This table collects MACE-MPA-0 results for the maximum zone-centre phonon frequency without LO shift and shear modulus of 11 crystals that contain gold. I performed the calculations with MACE 0.3.16.

```
crystal    structure  max. phonon at Γ, no LO shift (cm⁻¹)  shear modulus (GPa)
Be4InAu3          R3                                   364                   29
InAuS2          P3m1                                   271                    4
Fe9AuSn2        Cmmm                                   220                   60
Ni3AuSn4        C2/m                                   220                   37
CuAuSn2        P-6m2                                   203                   19
Co3Au     Cu3Au type                                   200                   84
AuPdSn2        P-31m                                   183                   21
AgAu2Pt         P2/m                                   158                   35
Ni2AuPb      Heusler                                   136                   17
GdAuSb2       P4/nmm                                   128                   31
In2AuSb3       P-3m1                                   119                   11
```

No consistent trend links the maximum zone-centre phonon frequency without LO shift to the shear modulus among these crystals. I find a mean maximum zone-centre phonon frequency without LO shift of 251 cm⁻¹ for the 3 crystals that contain indium, and of 181 cm⁻¹ for all others.